Below are density of states near the Fermi level, change in volume per atom and distance to the site's neighbours of 7 point defects in crystals that contain ruthenium. We calculated them with VASP 6.6.1 at the PBEsol level.

```
crystal	crystal structure	defect	DOS within 0.4 eV of the Fermi level (states/eV per atom)	change in volume (%)	mean distance to neighbours (Å)
Ti5NbRu6	I4/mmm	10% Hf	0.55	1.3	2.71
SrRuO3	I4/mcm	4.17% N	0.55	0.0	1.79
PtRhRu2	Pmm2	25% Au	1.40	3.2	2.73
Ba2HfRuO6	P4/mmm	8.33% F	0.31	1.8	2.18
LaCeRu4	F-43m	Ba-doped, cell of 24 atoms	1.42	1.9	3.26
PtRu2	R32	12.5% Ni	1.12	-1.2	2.65
TiRuGe	P4/nmm	Zn-doped, cell of 24 atoms	0.58	0.5	2.69
```

On the whole, the change in volume per atom is larger in crystals whose distance to the site's neighbours is larger. An example against the trend: Zn-doped TiRuGe has a distance to the site's neighbours of 2.69 Å, Ba2HfRuO6 with 8.33% F one of 2.18 Å. The change in volume per atom of Zn-doped TiRuGe is 0.5 %, which is smaller than 1.8 % for Ba2HfRuO6 with 8.33% F. Of all entries, PtRhRu2 with 25% Au has the largest change in volume per atom, 3.2 %. PtRu2 with 12.5% Ni has the smallest one, -1.2 %.